### Calculated maximum zone-centre phonon frequency without LO shift and density for crystals that contain antimony

This table covers maximum zone-centre phonon frequency without LO shift and density for 10 crystals that contain antimony. The numbers come from calculations. They were run in UPET with PET-OMAD-S. The atomic mass values are not results of the calculations. They follow from the composition in the formula.

```
crystal      structure  max. phonon at Γ, no LO shift (cm⁻¹)  density (g/cm³)  mean atomic mass (u)
B4SbAs2P          Pmm2                                743.02             5.13                    43
InB2SbP2          P3m1                                713.33             4.97                    53
Al4SbAs3            Cm                                356.22             3.87                    57
Ba2LaSbS6        Fm-3m                                402.04             4.44                    73
GaCdSbSe           R3m                                220.59             5.61                    96
ZrZnSb2            R3m                                220.14             5.43                   100
GeSb2Te2Se2       Imm2                                193.31             6.08                   104
AlIn4Sb5            Cm                                294.79             5.45                   110
Ag3AuPb3Sb        Pmm2                                128.45            11.25                   158
InAu4Sb             R3                                176.00            14.45                   171
```

B4SbAs2P has the highest maximum zone-centre phonon frequency without LO shift in the table, at 743.02 cm⁻¹. Ag3AuPb3Sb has the lowest, at 128.45 cm⁻¹. There is an inverse trend here. Where the mean atomic mass is higher, the maximum zone-centre phonon frequency without LO shift is mostly lower. Not every pair fits. AlIn4Sb5 has the higher mean atomic mass, 110 u compared with 100 u for ZrZnSb2. Its maximum zone-centre phonon frequency without LO shift, 294.79 cm⁻¹, is higher than the 220.14 cm⁻¹ of ZrZnSb2.